**Summary of volume per atom and minimum direct gap for crystals of space group P3m1 that contain iodine**

This memo covers 13 crystals of space group P3m1 that contain iodine. Their volume per atom and minimum direct gap were calculated with VASP using r2SCAN+rVV10, and the results are tabulated below.

```
crystal   volume per atom (Å³)  minimum direct gap (eV)
PbI2                    42.670                      2.6
BiTeI                   38.587                      1.5
PbIBr                   38.507                      2.8
SbTeI                   36.544                      1.0
AsTeI                   32.000                      1.3
Ag2PbBiI                30.758                      0.7
PTeI                    29.826                      1.0
Ag2PbSbI                29.720                      1.0
SnPI                    29.453                      1.1
Mg2IBr3                 28.352                      3.7
Ag2PbAsI                27.411                      1.0
HfPI                    27.386                      2.3
Ag2PbPI                 26.336                      1.0
```

Comparing minimum direct gap with volume per atom across the table shows no obvious pattern.